Computed band gap and electron affinity of films with (100) faces

This table covers 12 films with (100) faces. For each crystal it gives band gap and electron affinity, as calculated with HSE06 in VASP.

```json
[
  {"crystal": "SrZnAsF(100)", "crystal structure": "P4/nmm", "film": "8.1 Å", "band gap (eV)": 1.639, "electron affinity (eV)": 2.3},
  {"crystal": "K2S3(100)", "crystal structure": "Cmc2_1", "film": "10.8 Å", "band gap (eV)": 2.564, "electron affinity (eV)": 2.7},
  {"crystal": "Mg2SbN3(100)", "crystal structure": "Cmc2_1", "film": "10.3 Å", "band gap (eV)": 2.754, "electron affinity (eV)": 2.9},
  {"crystal": "Sr2MgSb2(100)", "crystal structure": "Cmc2_1", "film": "4.7 Å", "band gap (eV)": 1.002, "electron affinity (eV)": 3.0},
  {"crystal": "SrAlGaSe4(100)", "crystal structure": "P4/nbm", "film": "7.7 Å", "band gap (eV)": 3.464, "electron affinity (eV)": 3.3},
  {"crystal": "CdAg2SiTe4(100)", "crystal structure": "I-42m", "film": "6.3 Å", "band gap (eV)": 2.247, "electron affinity (eV)": 3.4},
  {"crystal": "InAg2BS4(100)", "crystal structure": "I-4", "film": "13.9 Å", "band gap (eV)": 2.332, "electron affinity (eV)": 3.5},
  {"crystal": "CdSn4Se5(100)", "crystal structure": "I4/m", "film": "9.3 Å", "band gap (eV)": 1.000, "electron affinity (eV)": 3.6},
  {"crystal": "Ta2ZnO6(100)", "crystal structure": "P4_2/mnm", "film": "7.1 Å", "band gap (eV)": 4.827, "electron affinity (eV)": 3.7},
  {"crystal": "Cd3Hg2SeS4(100)", "crystal structure": "I-4m2", "film": "6.3 Å", "band gap (eV)": 1.867, "electron affinity (eV)": 4.1},
  {"crystal": "Zn3Hg2Se5(100)", "crystal structure": "Imm2", "film": "8.2 Å", "band gap (eV)": 2.073, "electron affinity (eV)": 4.1},
  {"crystal": "Ga2In3P5(100)", "crystal structure": "I-4m2", "film": "6.0 Å", "band gap (eV)": 1.063, "electron affinity (eV)": 4.5}
]
```

No clear link between the electron affinity and the band gap appears in these data. Of the crystals in the table, Ga2In3P5(100) has the largest electron affinity, at 4.5 eV. The smallest electron affinity belongs to SrZnAsF(100), at 2.3 eV. The 3 crystals that contain strontium have a mean electron affinity of 2.9 eV. For the others the mean is 3.6 eV.